Please find below the mean nearest-neighbour distance, formation energy and density of 8 crystals of space group P3m1 that contain selenium, which I calculated with LDA in SIESTA. It should be kept in mind that LDA usually yields slightly smaller volumes than measured, and hence slightly high densities.

```
crystal,mean nearest-neighbour distance (Å),formation energy (eV/atom),density (g/cm³)
NbSeS,2.508,-1.16,5.77
HfPtSnSe6,2.628,-0.68,7.82
ZrMo3Te3Se5,2.637,-0.50,7.23
ZrSn3Te3Se5,2.798,-0.50,6.29
Mo2Sn2Se7S,2.623,-0.33,6.51
W2Te3Se,2.660,-0.14,10.05
Hg4Te2SeS,2.668,-0.13,7.93
HfSi2GeSe8,2.285,0.10,2.68
```

In this table, the density and the formation energy do not appear to be related in any clear way. For HfPtSnSe6 and Hg4Te2SeS, the density hardly differs (7.82 g/cm³ against 7.93 g/cm³), while the formation energy differs clearly (-0.68 eV/atom against -0.13 eV/atom). The highest formation energy belongs to HfSi2GeSe8 (0.10 eV/atom), and the lowest formation energy to NbSeS (-1.16 eV/atom).